Exercise: maximum shift of a host atom, density of states near the Fermi level and defect formation energy of point defects in crystals that contain germanium

This exercise uses calculated data for 10 point defects in crystals that contain germanium. The table gives maximum shift of a host atom, density of states near the Fermi level and defect formation energy, obtained with PBE in the unnamed plane-wave code.

```
crystal,crystal structure,defect,max. shift of a host atom (Å),DOS within 0.4 eV of the Fermi level (states/eV per atom),defect formation energy (eV)
Si3Ge3Sn2,Pm,"Ge-on-Sn antisite (site 1 of 2), cell of 32 atoms",0.14,0.09,-0.3
SiGe4SnPb2,Amm2,"Pb-on-Si antisite, cell of 32 atoms",0.28,0.15,0.0
Si2Ge5Sn,P3m1,"Si-on-Ge antisite (site 5 of 5), cell of 32 atoms",0.05,0.08,0.1
Si2Ge3Sn3,P3m1,"Sn-on-Si antisite (next to 1 Ge and 3 Sn), cell of 32 atoms",0.15,0.10,0.2
Si5Ge3SnC3,Cm,"C vacancy (next to 3 Si), cell of 23 atoms",0.78,0.17,0.4
TiNbSiGe,Cm,"H interstitial, cell of 33 atoms",0.22,0.49,0.8
Ge11C,P3m1,"Ge vacancy (site 6 of 11), cell of 35 atoms",0.85,0.24,1.1
SiGe2Pb,Pmn2_1,"Ge vacancy (next to 1 Pb and 3 Si), cell of 31 atoms",2.07,0.30,1.3
Ti3TaSi3Ge,Pmm2,"Si-on-Ti antisite (site 3 of 3), cell of 32 atoms",0.37,0.57,1.4
TaW3Si7Ge,Cm,"W vacancy (site 2 of 3), cell of 35 atoms",0.11,0.23,3.2
```

The defect formation energy and the density of states near the Fermi level go roughly hand in hand here. A higher defect formation energy generally comes with a higher density of states near the Fermi level. An exception to the trend: the W vacancy in TaW3Si7Ge has a higher defect formation energy than the H interstitial in TiNbSiGe (3.2 eV against 0.8 eV), but a lower density of states near the Fermi level (0.23 states/eV per atom against 0.49 states/eV per atom). The defects are neutral. Their energies are for atoms exchanged with the pure elements.